This table covers 10 point defects in crystals that contain oxygen. For each, it gives the maximum atomic spin moment, distance to the site's neighbours and change in volume per atom, calculated with PBEsol in the unnamed code.

```
crystal     crystal structure                      defect  max. spin moment of an atom (μB)  mean distance to neighbours (Å)  change in volume (%)
In2Si2O7                Fd-3m  Cd-doped, cell of 44 atoms                             0.092                             2.11                 0.446
ZrHfTi2O8                Cmm2  Bi-doped, cell of 48 atoms                             0.107                             2.19                 1.389
Ba3SrTa2O9             P6_3/m  Cl-doped, cell of 30 atoms                             0.164                             3.02                 2.106
HfO2                     Pbca   P-doped, cell of 48 atoms                             0.303                             2.46                 2.931
BaZrO3       cubic perovskite  As-doped, cell of 40 atoms                             0.388                             2.47                 3.174
GeO2                   P3_121                    11.1% Ni                             1.971                             1.79                 0.249
SiO2                    I-42d                    12.5% Fe                             2.872                             1.76                 0.607
Co2CuBiO4                C2/m  Mn-doped, cell of 32 atoms                             2.963                             2.01                −0.140
BaSnO3       cubic perovskite  Fe-doped, cell of 40 atoms                             3.152                             1.98                −1.656
MgO                 rock salt  Cr-doped, cell of 54 atoms                             3.207                             2.15                 0.476
```

The change in volume per atom ranges from −1.656 % for Fe-doped BaSnO3 to 3.174 % for As-doped BaZrO3. Distance to the site's neighbours and change in volume per atom mostly rise together. A larger distance to the site's neighbours usually comes with a larger change in volume per atom. An exception is Mn-doped Co2CuBiO4. Its distance to the site's neighbours of 2.01 Å is larger than the 1.76 Å of SiO2 with 12.5% Fe. Its change in volume per atom of −0.140 % is smaller than the 0.607 % of SiO2 with 12.5% Fe.